Each row is one of 12 point defects in crystals that contain arsenic. The columns give the outward shift of the neighbours, maximum gap near the Fermi level and maximum shift of a host atom. These are calculated values, obtained with PBE in GPAW.

```
crystal    crystal structure                                                                                 defect  mean outward shift of neighbours (Å)  max. gap near the Fermi level (eV)  max. shift of a host atom (Å)
LiCrAsBr                P3m1                                                           Cr vacancy, cell of 35 atoms                                  0.02                                 0.2                          0.156
AlGa4As5                 I-4                            Al-on-As antisite (next to 1 Al and 3 Ga), cell of 30 atoms                                  0.03                                 0.2                          0.104
AlGaInAs3                 Cm                                      In-on-Ga antisite (site 2 of 2), cell of 24 atoms                                  0.11                                 0.3                          0.127
Ga2BAs3                 Imm2                                             As vacancy (next to 1 B), cell of 29 atoms                                  0.43                                 0.3                          0.589
AlAs             zinc blende                                                    As-on-Al antisite, cell of 54 atoms                                  0.13                                 0.4                          0.129
LiGaAsI                  R3m                                                     I-on-Li antisite, cell of 28 atoms                                  0.33                                 0.6                          0.995
AlGa2As3                P3m1                                      Al-on-Ga antisite (site 2 of 2), cell of 24 atoms                                 -0.01                                 0.7                          0.013
Li2Zn2AsP                R3m  Li vacancy (10-fold site), +1.2% biaxial strain in the (0001) plane, cell of 23 atoms                                 -0.05                                 0.8                          0.110
K4Li2AsP                Amm2       K vacancy (site 2 of 2), −3% biaxial strain in the (001) plane, cell of 31 atoms                                 -0.13                                 0.9                          0.657
As4Se3S3                   –                                      Se vacancy (site 3 of 3), sheet, cell of 29 atoms                                 -0.10                                 1.0                          0.563
Al5GaAs6                  Cm                                      Ga-on-Al antisite (site 2 of 5), cell of 36 atoms                                  0.01                                 1.1                          0.017
Al2AsP                   R3m                                                     P-on-As antisite, cell of 64 atoms                                 -0.07                                 1.4                          0.065
```

Among these crystals, the outward shift of the neighbours of the As vacancy in Ga2BAs3 is largest, at 0.43 Å. The outward shift of the neighbours of the K vacancy in K4Li2AsP is smallest, at -0.13 Å. Sorting by outward shift of the neighbours roughly reverses the order by maximum gap near the Fermi level. Crystals with a larger outward shift of the neighbours mostly have a smaller maximum gap near the Fermi level.

The I-on-Li antisite in LiGaAsI is an exception. Its outward shift of the neighbours is larger than that of the Cr vacancy in LiCrAsBr (0.33 Å against 0.02 Å). Yet its maximum gap near the Fermi level is larger: 0.6 eV against 0.2 eV. Of the crystals listed, 3 contain phosphorus. On average their outward shift of the neighbours is -0.08 Å. The other crystals average 0.11 Å.